## Computed elastic constant C11, formation energy and minimum optical phonon frequency for a set of crystals of four elements

The elastic constant C11, formation energy and minimum optical phonon frequency given below for 13 crystals of four elements were obtained from MACE-MPA-0+D3(BJ) calculations performed with MACE.

```json
[
  {"crystal": "Ag2HgSiTe4", "structure": "I-42m", "C11 (GPa)": 51.4, "formation energy (eV/atom)": -0.0358, "min. optical phonon at Γ (cm⁻¹)": 23.9},
  {"crystal": "CdAg2SiTe4", "structure": "I-42m", "C11 (GPa)": 52.5, "formation energy (eV/atom)": -0.0942, "min. optical phonon at Γ (cm⁻¹)": 28.4},
  {"crystal": "Ga2Tl2TeSe3", "structure": "P3m1", "C11 (GPa)": 53.7, "formation energy (eV/atom)": -0.3061, "min. optical phonon at Γ (cm⁻¹)": 14.1},
  {"crystal": "InCdSbS", "structure": "R3m", "C11 (GPa)": 66.9, "formation energy (eV/atom)": -0.3156, "min. optical phonon at Γ (cm⁻¹)": 33.6},
  {"crystal": "AlGa2AsP2", "structure": "P3m1", "C11 (GPa)": 154.0, "formation energy (eV/atom)": -0.4266, "min. optical phonon at Γ (cm⁻¹)": 65.7},
  {"crystal": "Ga2In2TeSe3", "structure": "P3m1", "C11 (GPa)": 63.0, "formation energy (eV/atom)": -0.4567, "min. optical phonon at Γ (cm⁻¹)": 21.2},
  {"crystal": "BeCdSeS", "structure": "P3m1", "C11 (GPa)": 95.2, "formation energy (eV/atom)": -0.6901, "min. optical phonon at Γ (cm⁻¹)": 65.0},
  {"crystal": "Y2AlIn2N5", "structure": "R-3m", "C11 (GPa)": 290.3, "formation energy (eV/atom)": -0.8755, "min. optical phonon at Γ (cm⁻¹)": 71.3},
  {"crystal": "MgZn3CdO5", "structure": "R3m", "C11 (GPa)": 176.9, "formation energy (eV/atom)": -1.7121, "min. optical phonon at Γ (cm⁻¹)": 42.7},
  {"crystal": "MgZnIn4O8", "structure": "F-43m", "C11 (GPa)": 189.9, "formation energy (eV/atom)": -1.9110, "min. optical phonon at Γ (cm⁻¹)": 71.9},
  {"crystal": "Ta2AgBiO7", "structure": "P4/mmm", "C11 (GPa)": 186.8, "formation energy (eV/atom)": -2.1175, "min. optical phonon at Γ (cm⁻¹)": -169.7},
  {"crystal": "La2TiPbO6", "structure": "R-3", "C11 (GPa)": 232.7, "formation energy (eV/atom)": -3.0190, "min. optical phonon at Γ (cm⁻¹)": 67.5},
  {"crystal": "Lu2ScAlO6", "structure": "P-6m2", "C11 (GPa)": 261.7, "formation energy (eV/atom)": -3.6840, "min. optical phonon at Γ (cm⁻¹)": 73.6}
]
```

Across the table, the formation energy is highest for Ag2HgSiTe4 (-0.0358 eV/atom) and lowest for Lu2ScAlO6 (-3.6840 eV/atom). On the whole, the elastic constant C11 tends to be lower where the formation energy is higher. A comparison of Y2AlIn2N5 and Ta2AgBiO7 runs against this tendency. Y2AlIn2N5 has the higher formation energy of the two (-0.8755 eV/atom against -2.1175 eV/atom), while its elastic constant C11 (290.3 GPa) is higher than that of Ta2AgBiO7 (186.8 GPa). Negative values in this table denote imaginary phonon frequencies, which indicate that the structure is not stable in this form. Whether each of these crystals can actually be prepared is not addressed by the calculations, and several exist only as theoretical structures.